Unnamed-code calculations with r2SCAN+D4 supplied the surface energy, band gap and ionisation energy of the 9 films with (100) faces tabulated below.

```
crystal	crystal structure	film	surface energy (J/m²)	band gap (eV)	ionisation energy (eV)
ThSiO4(100)	I4_1/amd	10.7 Å	1.0	4.926	7.130
MgCdHg3S5(100)	Imm2	8.3 Å	0.4	1.437	5.993
Ag2S3(100)	Fdd2	6.0 Å	0.5	1.103	5.724
ZnHgSe2(100)	Pna2_1	14.3 Å	0.3	1.061	5.716
CaH2(100)	Pnma	14.8 Å	0.7	3.619	5.647
KAg2AsO4(100)	I-42m	14.7 Å	0.5	0.898	5.448
Ga5AsP3N(100)	Imm2	3.8 Å	0.8	0.915	5.176
KAuS(100)	Cmcm	6.3 Å	0.3	2.520	4.738
LaBiTeO2(100)	I4mm	4.0 Å	0.7	1.918	4.591
```

ThSiO4(100) shows the highest ionisation energy in the table (7.130 eV), while LaBiTeO2(100) shows the lowest (4.591 eV). The ionisation energy gives little guide to the band gap here. Close in ionisation energy at 5.724 eV and 5.647 eV, Ag2S3(100) and CaH2(100) stand well apart in band gap, at 1.103 eV and 3.619 eV.